### Crystals that contain nitrogen: band gaps

Listed here are 12 crystals that contain nitrogen together with their band gaps. The values come from PBE0@PBE calculations run in GPAW 26.7.0. The structures used here come from an earlier relaxation with r2SCAN. The mean atomic mass in the table follows from the chemical formula alone.

| crystal | mean atomic mass (u) | band gap (eV) |
|---|---|---|
| YIn5N6 (P-3m1) | 62 | 1.86 |
| AlIn3N4 (Pm) | 53 | 1.98 |
| Zr3N4 (I-43d) | 47 | 3.42 |
| SiGe2Sn3N8 (Pm) | 46 | 3.04 |
| InAlN2 (I-42d) | 42 | 3.11 |
| InAlN2 (P3m1) | 42 | 2.29 |
| AlIn3B2N6 (Cm) | 40 | 2.40 |
| Ga3AlN4 (Cm) | 37 | 4.37 |
| NaNbN2 (R-3m) | 36 | 2.71 |
| CaCd2C3N6 (C2/m) | 32 | 4.59 |
| ZnSiN2 (Pna2_1) | 30 | 5.60 |
| NaN3 (R-3m) | 16 | 6.07 |

The band gap ranges from 1.86 eV for YIn5N6 to 6.07 eV for NaN3. Crystals with a higher mean atomic mass tend to have a smaller band gap. For Zr3N4 and AlIn3B2N6, the relation is reversed. The mean atomic mass of Zr3N4 is higher (47 u against 40 u), but its band gap is larger (3.42 eV against 2.40 eV). InAlN2 (I-42d) and NaNbN2 also run against the tendency: InAlN2 (I-42d) has the higher mean atomic mass (42 u against 36 u), yet its band gap is larger (3.11 eV against 2.71 eV).